**Calculated mean nearest-neighbour distance, density of states near the Fermi level, work function and surface energy of films with (001) faces that contain platinum**

The following table gives 7 films with (001) faces that contain platinum together with their mean nearest-neighbour distance, density of states near the Fermi level, work function and surface energy, as obtained from PBE calculations run in Quantum ESPRESSO.

```
crystal       crystal structure    film  mean nearest-neighbour distance (Å)  DOS within 0.2 eV of the Fermi level (states/eV per atom)  work function (eV)  surface energy (J/m²)
SrPtSi(001)               P2_13   9.8 Å                                2.590                                                       0.54                 3.3                    1.1
PtGe(001)                  Pnma   9.3 Å                                2.508                                                       0.46                 4.6                    1.1
PtIrSi2(001)             P2_1/m  12.2 Å                                2.409                                                       0.31                 4.6                    1.8
PtSb2(001)                 Pa-3   9.8 Å                                2.652                                                       0.37                 4.6                    0.7
GaPt(001)                 P2_13   5.0 Å                                2.530                                                       0.45                 4.8                    1.0
Pd2Pt(001)               I4/mmm   5.9 Å                                2.771                                                       2.27                 5.1                    1.6
Pt(001)                     fcc  13.9 Å                                2.783                                                       1.97                 5.7                    1.9
```

At one end of the range is Pd2Pt(001), whose density of states near the Fermi level is highest in the table at 2.27 states/eV per atom, and at the other end is PtIrSi2(001), whose density of states near the Fermi level is lowest, at 0.31 states/eV per atom. Crystals with a larger mean nearest-neighbour distance tend to have a higher density of states near the Fermi level as well, although the trend is not strict. Not every pair follows this pattern. Compare PtSb2(001) and PtGe(001): PtSb2(001) has the larger mean nearest-neighbour distance, 2.652 Å to 2.508 Å, and still its density of states near the Fermi level, 0.37 states/eV per atom, is lower than the 0.46 states/eV per atom of PtGe(001).